The maximum zone-centre phonon frequency without LO shift, volume per atom and minimum direct gap of 8 crystals of space group R3m fill the table below. None of these numbers is measured. GPAW computes them all with PBEsol.

| crystal | max. phonon at Γ, no LO shift (cm⁻¹) | volume per atom (Å³) | minimum direct gap (eV) |
|---|---|---|---|
| MgHgTe2 | 244 | 33.898 | 0.328 |
| Rb2TeBr3Cl3 | 257 | 31.905 | 2.412 |
| MgHgSe2 | 270 | 27.556 | 0.279 |
| Mg2SbCl | 279 | 25.092 | 0.659 |
| Cu2IBr | 170 | 24.412 | 0.539 |
| NaSeCN | 2029 | 21.449 | 3.340 |
| Ga2CS | 638 | 16.264 | 1.129 |
| BaSrHf2O6 | 847 | 14.216 | 3.579 |

No crystal here has a volume per atom above that of MgHgTe2, 33.898 Å³, and none falls below that of BaSrHf2O6, 14.216 Å³. Sort the crystals by maximum zone-centre phonon frequency without LO shift, and their volumes per atom mostly run the other way. With a maximum zone-centre phonon frequency without LO shift of 257 cm⁻¹, Rb2TeBr3Cl3 outranks Cu2IBr at 170 cm⁻¹. Its volume per atom, however, comes out larger: 31.905 Å³ for Rb2TeBr3Cl3 against 24.412 Å³ for Cu2IBr. On average, the volume per atom comes to 28.849 Å³ for the 3 crystals that contain magnesium and to 21.649 Å³ for the rest.